Calculations with PBE0@PBE in GPAW gave band gap and ionisation energy for 13 films with (001) faces. The table collects the results. These calculations start from structures relaxed with PBEsol.

\begin{tabular}{lrrrr}
\hline
crystal & crystal structure & film & band gap (eV) & ionisation energy (eV) \\
\hline
Al2Ge2O7(001) & C2/c & 4.6 Å & 5.873 & 8.388 \\
Si3Ge(001) & P2/m & 13.4 Å, H-capped & 1.965 & 5.103 \\
SiGeO4(001) & P2\_1 & 21.1 Å & 5.603 & 9.905 \\
Ba2PbO4(001) & I4/mmm & 13.3 Å & 3.380 & 5.506 \\
MgTa2O6(001) & P4\_2/mnm & 13.8 Å & 5.403 & 9.120 \\
KAgSiO3(001) & C2/c & 7.5 Å & 4.602 & 6.726 \\
AlGaInN3(001) & P2\_1 & 9.8 Å & 3.482 & 7.350 \\
Mg2ZnO3(001) & I4/mmm & 19.0 Å & 4.777 & 6.357 \\
NaPF6(001) & Fm-3m & 7.8 Å & 10.308 & 11.819 \\
LaNbO4(001) & I4\_1/a & 5.7 Å & 6.977 & 8.328 \\
HfSO(001) & P2\_13 & 5.6 Å & 4.458 & 6.721 \\
TaNO(001) & P2\_1/c & 5.1 Å & 3.952 & 8.031 \\
Hg2P3Cl(001) & C2/c & 11.2 Å & 1.115 & 5.728 \\
\hline
\end{tabular}

The table shows a tendency. As the band gap grows, the ionisation energy mostly grows as well. Compare Mg2ZnO3(001) with AlGaInN3(001). The band gap of Mg2ZnO3(001) is larger: 4.777 eV against 3.482 eV. The ionisation energy of Mg2ZnO3(001) is lower: 6.357 eV against 7.350 eV. The band gap is largest for NaPF6(001) (10.308 eV). It is smallest for Hg2P3Cl(001) (1.115 eV).